The maximum zone-centre phonon frequency without LO shift and volume per atom of 17 crystals that contain tantalum in this table come from PET-OMat-S calculations in UPET.

```
crystal    structure  max. phonon at Γ, no LO shift (cm⁻¹)  volume per atom (Å³)
Zr3Ta3Ga4       Amm2                                   275                18.277
Ta2W           P-3m1                                   154                17.467
Ti2TaAl6        C222                                   335                16.810
Ta2RuW        P4/mmm                                   205                16.529
TiTaAl10        P312                                   347                16.268
Hf3TaSi8        C222                                   374                15.809
TaSi2         I4/mmm                                   341                14.770
Ca2LaTaN4      I-4m2                                   616                14.546
Ta2N       CdI2 type                                   547                13.522
Ta3IrO8         P2/m                                   716                11.857
Ca2TaFeO6       I4/m                                   825                11.722
TiTa2VO8        Imm2                                   790                11.629
TaNb3CN3        Pmm2                                   648                11.132
TaNb6N7          R-3                                   594                11.058
TaNbN2          Amm2                                   598                11.033
Ta4RuN5        P-6m2                                   627                10.876
TiTaVN3         Imm2                                   608                 9.835
```

Of all crystals here, Ca2TaFeO6 has the highest maximum zone-centre phonon frequency without LO shift and Ta2W the lowest. A lower maximum zone-centre phonon frequency without LO shift is mostly found in crystals whose volume per atom is larger. Ca2TaFeO6 does not fit this trend. Its volume per atom is larger than that of TiTaVN3 (11.722 Å³ against 9.835 Å³), yet its maximum zone-centre phonon frequency without LO shift is higher (825 cm⁻¹ against 608 cm⁻¹). Ta3IrO8 and TaNbN2 likewise go against the tendency. The volume per atom of Ta3IrO8 is larger (11.857 Å³ against 11.033 Å³), and still its maximum zone-centre phonon frequency without LO shift is higher (716 cm⁻¹ against 598 cm⁻¹). With almost equal volume per atom (14.770 Å³ and 14.546 Å³), TaSi2 and Ca2LaTaN4 still differ in maximum zone-centre phonon frequency without LO shift, at 341 cm⁻¹ and 616 cm⁻¹. The 3 crystals that contain oxygen have a mean maximum zone-centre phonon frequency without LO shift of 777 cm⁻¹, the others one of 448 cm⁻¹.